**Results for point defects in crystals that contain tellurium, maximum gap near the Fermi level and change in volume per atom**

The table lists 19 point defects in crystals that contain tellurium. For each, the maximum gap near the Fermi level and change in volume per atom come from PBEsol calculations run in VASP 6.6.1.

```
crystal     crystal structure                                            defect  max. gap near the Fermi level (eV)  change in volume (%)
Zn2TeSe                   R3m                         I-doped, cell of 28 atoms                               0.574                   3.4
Cd4Te3Se                P-43m                         I-doped, cell of 32 atoms                               0.564                   2.7
BeTe              zinc blende                        As-doped, cell of 54 atoms                               0.921                   1.7
LaTeCl                 P4/nmm                                          12.5% Ba                               0.622                   1.7
MgTe                 wurtzite                        Ca-doped, cell of 36 atoms                               2.376                   1.5
Mg3ZnTe4                P-43m                         I-doped, cell of 32 atoms                               1.806                   1.1
Zn4Te3Se                 Amm2                                          6.25% Ga                               0.501                   1.1
MgCdHgTe3                P3m1                        Na-doped, cell of 24 atoms                               0.355                   1.1
ZnTe                   P6_422                        Bi-doped, cell of 24 atoms                               0.203                   0.5
Zn6WTeN8                   Pm                                           6.25% C                               0.834                   0.5
KInTe2                 I4/mcm                        Pb-doped, cell of 32 atoms                               0.563                   0.4
MgZn3Te4                 Amm2  25% Sb, −0.75% biaxial strain in the (001) plane                               0.684                   0.1
Mg7CdTe2S6               P3m1                                          4.76% Au                               0.381                  −0.6
MgHgTe2                   R3m                        Ag-doped, cell of 28 atoms                               0.216                  −0.9
Te4S5                      P1                                          6.25% Sb                               0.595                  −1.3
Li2Te            antifluorite                                          6.25% As                               2.158                  −1.4
CdTe                 wurtzite  25% Mn, +1.6% biaxial strain in the (0001) plane                               0.366                  −2.2
PbTe                rock salt                         P-doped, cell of 32 atoms                               0.507                  −2.3
MgPb2Te2Se               P3m1                        Ag-doped, cell of 24 atoms                               0.707                  −2.9
```

The change in volume per atom is largest for I-doped Zn2TeSe (3.4 %) and smallest for Ag-doped MgPb2Te2Se (−2.9 %). In this table the maximum gap near the Fermi level and the change in volume per atom show no clear relation. I-doped Zn2TeSe and Pb-doped KInTe2 show that a similar maximum gap near the Fermi level need not mean a similar change in volume per atom: 0.574 eV and 0.563 eV, but 3.4 % and 0.4 %.